# Calculated ionisation energy, electron affinity and minimum direct gap of films that contain nitrogen

Each of the 15 films that contain nitrogen in the table has its ionisation energy, electron affinity and minimum direct gap from a calculation with PBEsol, run in GPAW 26.7.0. All calculations start from structures that had been relaxed with r2SCAN.

<table>
<tr><th>crystal</th><th>crystal structure</th><th>film</th><th>ionisation energy (eV)</th><th>electron affinity (eV)</th><th>minimum direct gap (eV)</th></tr>
<tr><td>TaNO(001)</td><td>C2/m</td><td>19.2 Å</td><td>6.2</td><td>4.567</td><td>1.77</td></tr>
<tr><td>Si2N2O(010)</td><td>Cmc2_1</td><td>5.5 Å</td><td>6.1</td><td>3.213</td><td>2.99</td></tr>
<tr><td>Si2GeN4(010)</td><td>P2_1/m</td><td>4.4 Å</td><td>5.8</td><td>5.132</td><td>0.74</td></tr>
<tr><td>B4PN3(010)</td><td>Cm</td><td>6.8 Å</td><td>5.6</td><td>4.425</td><td>1.72</td></tr>
<tr><td>CsCSN(100)</td><td>Pnma</td><td>15.9 Å</td><td>5.5</td><td>1.325</td><td>4.24</td></tr>
<tr><td>B3P2N(100)</td><td>Imm2</td><td>7.5 Å</td><td>5.5</td><td>4.625</td><td>1.14</td></tr>
<tr><td>NaNO2(100)</td><td>Imm2</td><td>8.9 Å</td><td>5.4</td><td>3.147</td><td>2.37</td></tr>
<tr><td>InAlN2(11-20)</td><td>P3m1</td><td>8.3 Å</td><td>5.3</td><td>4.474</td><td>0.82</td></tr>
<tr><td>Ga2AsN(11-20)</td><td>P3m1</td><td>5.4 Å</td><td>5.1</td><td>4.520</td><td>0.99</td></tr>
<tr><td>In2AsN(100)</td><td>Pmn2_1</td><td>7.8 Å</td><td>5.1</td><td>4.287</td><td>0.81</td></tr>
<tr><td>LiSi2N3(110)</td><td>Cmc2_1</td><td>4.6 Å</td><td>5.0</td><td>1.726</td><td>3.52</td></tr>
<tr><td>Al3SbPN(010)</td><td>Cm</td><td>5.4 Å</td><td>4.9</td><td>4.582</td><td>0.49</td></tr>
<tr><td>AlN(001)</td><td>rock salt</td><td>18.2 Å</td><td>4.8</td><td>1.145</td><td>3.76</td></tr>
<tr><td>CaCN2(11-20)</td><td>R-3m</td><td>7.4 Å</td><td>4.6</td><td>1.588</td><td>3.24</td></tr>
<tr><td>NaTaN2(11-20)</td><td>R-3m</td><td>6.2 Å</td><td>3.9</td><td>2.459</td><td>1.48</td></tr>
</table>

The electron affinity ranges from 1.145 eV for AlN(001) to 5.132 eV for Si2GeN4(010). Crystals with a larger minimum direct gap mostly have a smaller electron affinity. TaNO(001) and In2AsN(100) go against the tendency. With 1.77 eV against 0.81 eV, the minimum direct gap of TaNO(001) is larger, while its electron affinity, 4.567 eV, is larger than that of In2AsN(100), 4.287 eV. For the electron affinity, the mean is 4.544 eV over the 3 crystals that contain phosphorus and 3.132 eV over all others.